Below are maximum atomic spin moment and density of states near the Fermi level of 8 crystals of space group P4mm, all computed with PW91 using SIESTA. Relaxation of the structures was done earlier with PBEsol.

| crystal | max. spin moment of an atom (μB) | DOS within 0.2 eV of the Fermi level (states/eV per atom) |
|---|---|---|
| Mn2Cu2SbAs | 3.7 | 0.58 |
| Li2Cr2CS | 0.4 | 0.67 |
| Mn2Cu2PbAs | 3.8 | 0.42 |
| ScFeBC | 1.6 | 0.56 |
| Mn2Cu2BiAs | 3.8 | 0.53 |
| Mn2Cu2AsP | 2.4 | 0.63 |
| BiFeO3 | 3.9 | 0.17 |
| MnFeNiPd | 3.7 | 0.65 |

The density of states near the Fermi level spans from 0.17 states/eV per atom for BiFeO3 to 0.67 states/eV per atom for Li2Cr2CS. Crystals whose density of states near the Fermi level is higher tend to have a smaller maximum atomic spin moment. An exception: MnFeNiPd has the higher density of states near the Fermi level (0.65 states/eV per atom against 0.56 states/eV per atom for ScFeBC) but a larger maximum atomic spin moment (3.7 μB against 1.6 μB).